# Calculated mean nearest-neighbour distance, density of states near the Fermi level and work function of films with (10-10) faces

Calculations with LDA in SIESTA 5.4.2 gave the mean nearest-neighbour distance, density of states near the Fermi level and work function of 11 films with (10-10) faces, which are collected in this table.

| crystal | crystal structure | film | mean nearest-neighbour distance (Å) | DOS within 0.2 eV of the Fermi level (states/eV per atom) | work function (eV) |
|---|---|---|---|---|---|
| HfN(10-10) | NiAs type | 8.1 Å | 2.183 | 0.330 | 3.31 |
| Pb(10-10) | hcp | 12.0 Å | 3.340 | 0.547 | 3.80 |
| Nb3W2Mo4(10-10) | – | 12 Å, W at the surface | 2.608 | 0.713 | 3.95 |
| TaN(10-10) | P-62m | 12.0 Å | 2.062 | 0.339 | 4.15 |
| In3Ni2(10-10) | P-3m1 | 7.5 Å | 2.509 | 0.482 | 4.42 |
| CrPtBiSb(10-10) | – | 7 Å, Bi at the surface | 2.704 | 0.546 | 4.42 |
| Ta2NbN3(10-10) | – | 9 Å, N at the surface | 2.027 | 0.505 | 4.63 |
| CrTe(10-10) | – | 10 Å, Te at the surface | 2.742 | 0.634 | 4.68 |
| RhRu2(10-10) | CdI2 type | 11.7 Å | 2.572 | 1.220 | 4.74 |
| NiSb(10-10) | NiAs type | 3.4 Å | 2.516 | 1.113 | 4.91 |
| Pd(10-10) | – | 9 Å, Pd at the surface | 2.647 | 1.653 | 5.50 |

The highest density of states near the Fermi level in the table, 1.653 states/eV per atom, was found for Pd(10-10). The lowest, 0.330 states/eV per atom, was found for HfN(10-10). In most cases, a larger work function went with a higher density of states near the Fermi level. Ta2NbN3(10-10) and Nb3W2Mo4(10-10) went against this. With a work function of 4.63 eV, Ta2NbN3(10-10) exceeded Nb3W2Mo4(10-10), at 3.95 eV, yet the density of states near the Fermi level of Ta2NbN3(10-10) was 0.505 states/eV per atom and thus lower than the 0.713 states/eV per atom of Nb3W2Mo4(10-10). The values for In3Ni2(10-10) and Pb(10-10) did not follow the tendency either. The work function was 4.42 eV for In3Ni2(10-10) and 3.80 eV for Pb(10-10), so it was larger for In3Ni2(10-10), and yet the density of states near the Fermi level of In3Ni2(10-10), at 0.482 states/eV per atom, was lower than the 0.547 states/eV per atom of Pb(10-10). Averaged over the 3 crystals that contain nitrogen, the density of states near the Fermi level was 0.391 states/eV per atom. For the rest it was 0.864 states/eV per atom.